Calculations with HSE06@PBE in GPAW were carried out for 18 crystals of space group Pmm2. The table gives the resulting band gaps. All calculations start from geometries relaxed with PBE. The column for mean atomic mass requires no calculation of the kind described above. It is determined by the formula.

| crystal | band gap (eV) | mean atomic mass (u) |
|---|---|---|
| ZrHf3Se8 | 1.06 | 104.9 |
| Zn2Cd2Te2SeS | 1.21 | 90.2 |
| ZnCd3Se4 | 1.37 | 89.8 |
| Zn2Hg2SeS3 | 1.18 | 88.4 |
| Cd4TeS3 | 1.07 | 84.2 |
| CsYSO | 2.40 | 67.5 |
| Ga4SbAsP2 | 0.97 | 67.2 |
| AuSn2SbO6 | 1.48 | 65.2 |
| SrSn2PbO6 | 2.56 | 62.8 |
| Mg3HgSe2S2 | 2.16 | 61.9 |
| AlIn3P4 | 1.64 | 61.9 |
| AuSn2AsO6 | 1.35 | 60.5 |
| AuSn2PO6 | 1.26 | 56.1 |
| WSnO5 | 2.69 | 54.6 |
| ZrWO5 | 2.90 | 50.7 |
| GeSn3O8 | 2.25 | 46.4 |
| NaLaZr2O6 | 5.44 | 44.0 |
| Al6AsP5 | 2.07 | 32.6 |

On the whole, the mean atomic mass is lower where the band gap is larger, though the tendency is not strict. The tendency does not hold for CsYSO and AuSn2PO6. Although the band gap of CsYSO is larger (2.40 eV, compared with 1.26 eV), its mean atomic mass of 67.5 u is higher than the 56.1 u of AuSn2PO6.

NaLaZr2O6 shows the largest band gap, 5.44 eV, whereas Ga4SbAsP2 shows the smallest, 0.97 eV. With values of 1.37 eV and 1.35 eV, ZnCd3Se4 and AuSn2AsO6 hardly differ in band gap. Their mean atomic mass, however, is 89.8 u and 60.5 u respectively.